**Crystals that contain magnesium, calculated elastic constant C33, shear modulus and density**

16 crystals that contain magnesium. Columns: elastic constant C33, shear modulus and density. Values calculated with PET-OMAD-S, run in UPET 0.3.1. Note on mean atomic mass: derived from the formula only.

| crystal | C33 (GPa) | shear modulus (GPa) | mean atomic mass (u) | density (g/cm³) |
|---|---|---|---|---|
| CaMgSi2O6 (R-3) | 236 | 88.41 | 21.7 | 3.23 |
| Mg2HgPt (P6_3/mmc) | 144 | 15.41 | 111.1 | 9.62 |
| MgSiS3 (R-3) | 135 | 44.20 | 29.7 | 2.81 |
| Mg2CdPt (P6_3/mmc) | 130 | 19.58 | 89.0 | 7.72 |
| MgAl2GeC (P3m1) | 125 | 18.78 | 32.6 | 3.53 |
| MgPd (P4/mmm) | 112 | 37.62 | 65.4 | 6.99 |
| MgZnSeS (P3m1) | 108 | 21.27 | 50.2 | 3.71 |
| Mg2CdSbCl3 (P4/mmm) | 108 | 26.49 | 55.6 | 3.82 |
| Mg2SiGeSe6 (R3) | 98 | 28.68 | 62.3 | 4.78 |
| BaMgAl3 (I-4m2) | 82 | 31.71 | 48.5 | 3.29 |
| Mg3ZnSe4 (P3m1) | 81 | 14.50 | 56.8 | 3.74 |
| Mg2Cd4Se5S (P3m1) | 77 | 13.59 | 77.1 | 4.76 |
| Mg6Te2SeS3 (P3m1) | 67 | 13.17 | 48.0 | 3.02 |
| SrMg2ZnIn (I4mm) | 57 | 11.29 | 63.3 | 4.16 |
| MgHgTeSe (R3m) | 57 | 10.52 | 107.9 | 5.87 |
| CsMgBi (P4/nmm) | 23 | 10.61 | 122.1 | 5.44 |

CaMgSi2O6 has the highest shear modulus in the table, 88.41 GPa. MgHgTeSe has the lowest, 10.52 GPa. Crystals with a higher elastic constant C33 mostly have a higher shear modulus as well.

Mg2HgPt and BaMgAl3 go against the trend. Elastic constant C33: 144 GPa and 82 GPa. Shear modulus: 15.41 GPa and 31.71 GPa, so the shear modulus of Mg2HgPt is lower. Averaged over the 3 crystals that contain silicon, the shear modulus is 53.76 GPa. Over the rest it is 18.81 GPa.